We report here the maximum gap near the Fermi level and maximum atomic spin moment of 12 point defects in crystals that contain oxygen. Each value comes from an LDA+U calculation run in SIESTA. The crystal structures used here had been relaxed beforehand with r2SCAN.

| crystal | crystal structure | defect | max. gap near the Fermi level (eV) | max. spin moment of an atom (μB) |
|---|---|---|---|---|
| Ba2CoO4 | Pnma | O vacancy (5-fold site), cell of 27 atoms | 0.39 | 3.02 |
| CoCO3 | R-3c | In-doped, cell of 40 atoms | 1.39 | 2.58 |
| HfTiO4 | Pmc2_1 | Hf vacancy, cell of 23 atoms | 2.37 | 0.68 |
| MgWO4 | P2/c | Cu-doped, cell of 24 atoms | 1.33 | 0.70 |
| YVO4 | I4_1/amd | Sn-doped, cell of 36 atoms | 3.06 | 0.14 |
| BiVO4 | I4_1/amd | 12.5% W | 1.91 | 0.87 |
| YNbO4 | P2/c | Ti-doped, cell of 24 atoms | 1.61 | 0.91 |
| Zr2HfTiO8 | I-42m | Nb-doped, cell of 60 atoms | 2.97 | 0.71 |
| MgO | rock salt | Ni-doped, cell of 54 atoms | 3.47 | 1.64 |
| PbTiO3 | P4mm | 25% Ga | 1.14 | 0.50 |
| TiZnO3 | R3c | In-doped, cell of 40 atoms | 3.06 | 0.15 |
| Mg3ZnO4 | C2/m | Au-doped, cell of 32 atoms | 1.11 | 0.46 |

Comparing the maximum gap near the Fermi level with the maximum atomic spin moment across the table reveals no consistent pattern. At the upper end of the maximum gap near the Fermi level column stands Ni-doped MgO with 3.47 eV. At the lower end stands the O vacancy in Ba2CoO4 with 0.39 eV.